### Films that contain copper, calculated surface energy, ionisation energy, electron affinity and mean nearest-neighbour distance

In the table below, 8 films that contain copper are listed together with their surface energy, ionisation energy, electron affinity and mean nearest-neighbour distance, which were calculated with PBEsol using the unnamed plane-wave code.

| crystal | crystal structure | film | surface energy (J/m²) | ionisation energy (eV) | electron affinity (eV) | mean nearest-neighbour distance (Å) |
|---|---|---|---|---|---|---|
| Li4CuAuSb2(11-20) | R3m | 4.5 Å | 0.539 | 3.091 | 3.0 | 2.59 |
| TiCdCu2S4(100) | I-42m | 10.9 Å | 0.756 | 6.299 | 5.5 | 2.25 |
| Cu2SiS3(100) | Cmc2_1 | 10.8 Å | 0.262 | 5.170 | 3.7 | 2.15 |
| CuBSe2(110) | I-42d | 3.7 Å | 0.287 | 5.650 | 3.8 | 2.05 |
| Ba2Cu2O3(100) | C2/m | 12.9 Å | 0.520 | 3.445 | 1.7 | 1.97 |
| ZnCuO2(110) | Pmma | 7.9 Å | 0.859 | 4.765 | 4.7 | 1.88 |
| AlInCu2O4(10-10) | P-3m1 | 8.0 Å | 0.635 | 4.920 | 4.5 | 1.88 |
| CuScO2(11-20) | R-3m | 8.0 Å | 1.133 | 4.181 | 2.0 | 1.87 |

A higher ionisation energy tends to go with a larger electron affinity in this table. An exception is found in Cu2SiS3(100) and ZnCuO2(110): Cu2SiS3(100) has the higher ionisation energy of the two (5.170 eV against 4.765 eV), yet its electron affinity is smaller than that of ZnCuO2(110) (3.7 eV against 4.7 eV).